**Density of states near the Fermi level and defect formation energy for a set of point defects in crystals that contain indium**

The table below lists the density of states near the Fermi level and defect formation energy of 16 point defects in crystals that contain indium, all calculated at the PBEsol level with Quantum ESPRESSO 7.5.

```
crystal	crystal structure	defect	DOS within 0.4 eV of the Fermi level (states/eV per atom)	defect formation energy (eV)
Al4In2PN5	P3m1	Al vacancy (site 4 of 4), cell of 35 atoms	0.07	1.61
LiInO	P4/mmm	In-on-Li antisite, cell of 24 atoms	0.15	1.43
GaInAsN	P3m1	N vacancy, cell of 35 atoms	0.15	1.20
In3As2N	P3m1	In interstitial, cell of 25 atoms	0.16	1.13
Ga2InSb2As	P3m1	As interstitial, cell of 25 atoms	0.18	1.83
Al3InC3	P-6m2	H interstitial, cell of 29 atoms	0.20	-0.48
Hf3InN4	Pm-3m	Hf-on-In antisite, cell of 32 atoms	0.28	-4.81
TaNbIn2N4	P-6m2	In vacancy, cell of 31 atoms	0.30	-1.09
ScAlInAs3	P3m1	In interstitial, cell of 25 atoms	0.31	1.32
Li2InIr	F-43m	In vacancy, cell of 31 atoms	0.32	2.79
ScTaInC	P-6m2	O interstitial, cell of 33 atoms	0.33	-3.77
BaIn4	I4/mmm	In interstitial, cell of 26 atoms	0.36	2.80
In3Bi2Sb	Pmm2	In interstitial, cell of 25 atoms	0.38	1.03
In4AsP3	R-3m	P-on-In antisite (next to 6 P), cell of 32 atoms	0.41	0.53
ScIn3	Cu3Au type	In vacancy, cell of 31 atoms	0.44	0.18
AlIn2P3	P-3m1	In vacancy, cell of 23 atoms	0.52	2.14
```

One looks in vain here for a systematic link between the density of states near the Fermi level and the defect formation energy. A mean density of states near the Fermi level of 0.19 states/eV per atom is found for the 5 crystals that contain nitrogen, and one of 0.33 states/eV per atom for the remaining crystals.

The defect energies apply to neutral defects, atoms being exchanged with the pure elements.